For 6 crystals with the rutile structure, we report the lattice parameter c and volume per atom as obtained from calculations with PW91, run in SIESTA 5.4.2.

| crystal | c (Å) | volume per atom (Å³) |
|---|---|---|
| WO2 | 2.71 | 11.3 |
| SiO2 | 2.71 | 8.1 |
| SnO2 | 3.29 | 13.0 |
| PbO2 | 3.51 | 15.3 |
| PdO2 | 3.21 | 11.1 |
| GeO2 | 2.95 | 10.0 |

Looking at the lattice parameter c and the volume per atom side by side, the two tend to increase together: a larger lattice parameter c mostly comes with a larger volume per atom. Set against WO2, GeO2 breaks the pattern: with 2.95 Å its lattice parameter c is larger than the 2.71 Å of WO2, but with 10.0 Å³ its volume per atom is smaller than the 11.3 Å³ of WO2. In the series SiO2 8.1 Å³, GeO2 10.0 Å³, SnO2 13.0 Å³, PbO2 15.3 Å³, where only one element changes as it moves down its group, the volume per atom rises at every step. The volume per atom is largest for PbO2, with 15.3 Å³, and smallest for SiO2, with 8.1 Å³.